## Calculated values of volume per atom and elastic constant C13 for crystals of three elements

The following table contains calculated volume per atom and elastic constant C13 for 10 crystals of three elements. The calculations were done with PET-MAD-S 1.6+D3(BJ) in UPET.

```
crystal           volume per atom (Å³)  C13 (GPa)
GeSnO4 (P-42_1m)                10.585     157.77
WAsBr (P6_3mc)                  20.822      17.16
Al5Sb2P3 (R3m)                  23.506      36.62
NaYF4 (R-3m)                    13.606      27.80
BiSbS3 (R3m)                    24.964      24.03
GaInTe2 (R3m)                   32.728      11.19
In4SeS3 (P3m1)                  27.081      13.84
Rb5PF2 (P4/mmm)                 33.963       2.09
Y5AlAs6 (P-6m2)                 28.761      21.61
Hg2TeS (P3m1)                   30.139      33.54
```

The smallest volume per atom in this set is that of GeSnO4 (10.585 Å³), and the largest is that of Rb5PF2 (33.963 Å³). Crystals with a higher elastic constant C13 tend to have a smaller volume per atom, although the trend is not without exceptions.

For Hg2TeS and WAsBr, the trend is reversed: Hg2TeS has the higher elastic constant C13 of the two (33.54 GPa and 17.16 GPa), but the volume per atom of Hg2TeS (30.139 Å³) is larger than that of WAsBr (20.822 Å³). Another exception concerns Al5Sb2P3 and NaYF4. Although the elastic constant C13 of Al5Sb2P3 is higher (36.62 GPa compared with 27.80 GPa), its volume per atom (23.506 Å³) is larger than that of NaYF4 (13.606 Å³).